**Calculated formation energy, density and mean nearest-neighbour distance of crystals that contain zinc**

Table contents: formation energy, density and mean nearest-neighbour distance of 19 crystals that contain zinc, from PBE calculations performed with VASP 6.6.1.

| crystal | formation energy (eV/atom) | density (g/cm³) | mean nearest-neighbour distance (Å) |
|---|---|---|---|
| MgZnPb6Te8 (P2/m) | -0.4076 | 7.445 | 3.1435 |
| ZnPb2Te3 (P-3m1) | -0.2943 | 7.613 | 3.1046 |
| Y2Zn4CoPb4 (Pmm2) | -0.1419 | 8.941 | 2.8897 |
| ZnCdHg2Te4 (I-42m) | -0.3054 | 6.510 | 2.7595 |
| Zn2Hg3Te5 (Imm2) | -0.2724 | 6.748 | 2.7516 |
| Zn2Hg2Te3Se (Pmm2) | -0.3234 | 6.554 | 2.6629 |
| Zn5Hg2Te6S (R3m) | -0.3649 | 6.003 | 2.6510 |
| Ba2ZnS3 (P-6) | -1.3643 | 3.319 | 2.5501 |
| ZnAl2Se4 (spinel) | -0.8023 | 4.727 | 2.5150 |
| Cs2Zn3SN2 (P6/mmm) | -0.1208 | 3.512 | 2.4889 |
| Zn2SeS (Pmc2_1) | -0.7452 | 4.591 | 2.3926 |
| ZnSn3O4 (P4/mmm) | -0.9880 | 5.555 | 2.1755 |
| ZnCdSn2O4 (Cm) | -1.1538 | 5.327 | 2.0649 |
| Zn3SO2 (Imm2) | -1.1625 | 4.929 | 2.0620 |
| Zn3CdO4 (P-43m) | -1.3009 | 5.750 | 2.0399 |
| Na2NbZnO4 (P-6m2) | -1.8123 | 3.873 | 2.0378 |
| MgZn3CdO5 (Cm) | -1.5787 | 5.216 | 2.0164 |
| Zn3Ga2GeO8 (Cm) | -1.5620 | 5.686 | 1.9517 |
| MgZnSi2N4 (P2_1) | -0.9862 | 3.916 | 1.8317 |

The mean nearest-neighbour distance of MgZnPb6Te8, 3.1435 Å, is the maximum of the set. The minimum, 1.8317 Å, belongs to MgZnSi2N4. The data show a general trend of formation energy rising with mean nearest-neighbour distance. MgZnPb6Te8 deviates from this trend: its mean nearest-neighbour distance (3.1435 Å) exceeds that of Cs2Zn3SN2 (2.4889 Å), yet its formation energy (-0.4076 eV/atom) is lower than that of Cs2Zn3SN2 (-0.1208 eV/atom). ZnAl2Se4 and Cs2Zn3SN2 have nearly equal mean nearest-neighbour distance (2.5150 Å and 2.4889 Å) but clearly different formation energy (-0.8023 eV/atom and -0.1208 eV/atom).